# Films that contain sulfur: minimum direct gap, ionisation energy and surface energy

The table covers 16 films that contain sulfur. Its columns give the minimum direct gap, ionisation energy and surface energy, computed with PBEsol in GPAW 26.7.0.

```
crystal         crystal structure    film  minimum direct gap (eV)  ionisation energy (eV)  surface energy (J/m²)
NaBiS2(010)                  Fdd2   5.8 Å                     0.95                   4.959                  0.289
GaInS3(010)                    Cc   6.7 Å                     1.63                   6.410                  0.411
AlGaS3(100)                  C2/m  22.7 Å                     0.78                   6.162                  0.178
ZrHfS4(010)                P2_1/m   3.8 Å                     1.88                   6.412                  0.453
ZrS2(001)                  P2_1/c   9.3 Å                     1.19                   5.371                  0.924
MgS2(11-20)                  R-3m   3.9 Å                     1.94                   5.629                  0.530
Pb4Se3S(110)               P4/mmm  15.1 Å                     0.55                   4.415                  0.266
BiSI(010)                    Pnma   8.3 Å                     1.96                   6.036                  0.319
Ag2GeS3(100)               Cmc2_1  17.5 Å                     0.89                   5.581                  0.166
Pb2P2S7(001)                   C2  21.8 Å                     2.02                   5.771                  0.106
KInS2(110)                  I-42d   5.1 Å                     2.81                   5.139                  0.199
HfSnS4(110)                  Imma  10.3 Å                     1.14                   6.227                  0.428
CdS(110)              zinc blende  10.3 Å                     1.53                   5.943                  0.438
CuSbS2(100)                  Pnma   9.0 Å                     0.65                   5.146                  0.447
Zn2Cd3S5(010)                  Cm   5.9 Å                     1.93                   5.895                  0.484
Pb3Se2S(11-20)              P-3m1   4.3 Å                     1.74                   4.801                  0.267
```

The minimum direct gap ranges from 0.55 eV for Pb4Se3S(110) to 2.81 eV for KInS2(110). Knowing the minimum direct gap of a crystal here does not help to guess its ionisation energy.